Point defects in crystals that contain nitrogen, computed defect formation energy and outward shift of the neighbours

Below are 17 point defects in crystals that contain nitrogen. For each, defect formation energy and outward shift of the neighbours were calculated with PET-OMat-S, using UPET.

| crystal | crystal structure | defect | defect formation energy (eV) | mean outward shift of neighbours (Å) |
|---|---|---|---|---|
| GaIn3N4 | P-43m | Ga-on-In antisite, cell of 32 atoms | −0.874 | −0.2 |
| YSc2InN4 | R3m | Sc-on-Y antisite, cell of 32 atoms | −0.351 | −0.1 |
| ZnGeN2 | R3m | N vacancy (next to 3 Ge and 1 Zn), cell of 27 atoms | 2.179 | 0.0 |
| ScAl5N6 | R3 | N vacancy (site 2 of 4), cell of 23 atoms | 4.189 | 0.0 |
| Sc5InN6 | Cmmm | N vacancy (site 4 of 4), cell of 23 atoms | 1.896 | 0.0 |
| Ti5SnN6 | C2/m | Sn-on-Ti antisite (site 2 of 3), cell of 24 atoms | 6.524 | 0.0 |
| TaMoN2 | P-3m1 | N vacancy, cell of 35 atoms | 2.403 | 0.0 |
| ScAl3In2N6 | P31m | In vacancy, cell of 35 atoms | 5.851 | 0.0 |
| ZrHfN2 | P4/mmm | Zr-on-Hf antisite, −0.8% biaxial strain in the (001) plane, cell of 32 atoms | −0.045 | 0.0 |
| HfTiN | Cmmm | N vacancy (next to 2 Hf and 4 Ti), cell of 23 atoms | 4.185 | 0.0 |
| Hf3TiN4 | C2/m | Hf vacancy (site 3 of 4), cell of 47 atoms | 2.490 | 0.1 |
| ZrN | rock salt | N vacancy, cell of 53 atoms | 3.281 | 0.1 |
| TiVCN | P4/mmm | N-on-C antisite, cell of 32 atoms | −1.392 | 0.1 |
| YSc3AlN5 | Cm | Y-on-Sc antisite (site 1 of 3), cell of 30 atoms | 0.910 | 0.1 |
| HfTi2CN2 | P3m1 | Ti vacancy (next to 3 C and 3 N), cell of 23 atoms | 5.345 | 0.1 |
| Ta2NbN3 | Pmc2_1 | Nb vacancy, cell of 23 atoms | 3.183 | 0.1 |
| Mg2SiSnN4 | I-4 | Sn-on-Si antisite, cell of 32 atoms | 3.702 | 0.3 |

The outward shift of the neighbours varies without clear relation to the defect formation energy. The defect formation energy is highest for the Sn-on-Ti antisite in Ti5SnN6 (6.524 eV) and lowest for the N-on-C antisite in TiVCN (−1.392 eV).

The defects carry no charge. Their energies assume atoms are exchanged with the pure elements.